# Density of states near the Fermi level, volume per atom and density for crystals of space group I4/mmm

The following density of states near the Fermi level, volume per atom and density of 9 crystals of space group I4/mmm come from calculations I ran in SIESTA with PBEsol. I did not calculate the mean atomic mass. It follows from the chemical formula.

\begin{tabular}{lrrrr}
\hline
crystal & DOS within 0.2 eV of the Fermi level (states/eV per atom) & volume per atom (Å³) & density (g/cm³) & mean atomic mass (u) \\
\hline
ZnCu2 & 0.3 & 11.9 & 8.94 & 64.16 \\
AuPd3 & 1.6 & 15.0 & 14.24 & 129.06 \\
ZrPt8 & 0.9 & 15.4 & 19.73 & 183.54 \\
KO2 & 1.6 & 16.0 & 2.45 & 23.70 \\
BaCo2As2 & 1.0 & 18.9 & 7.11 & 81.01 \\
Zr2Pd & 0.7 & 19.4 & 8.23 & 96.29 \\
La2AsO2 & 0.2 & 20.9 & 6.10 & 76.95 \\
La2SbO2 & 0.2 & 22.4 & 6.38 & 86.32 \\
La2BiO2 & 0.2 & 23.1 & 7.47 & 103.76 \\
\hline
\end{tabular}

Where the density of states near the Fermi level is higher, the volume per atom tends to be smaller. KO2 goes against this. Its density of states near the Fermi level is higher than that of ZnCu2 (1.6 states/eV per atom against 0.3 states/eV per atom), yet its volume per atom is larger (16.0 Å³ against 11.9 Å³). Averaged over the 3 crystals that contain lanthanum, the density of states near the Fermi level is 0.2 states/eV per atom. For the rest it is 1.0 states/eV per atom.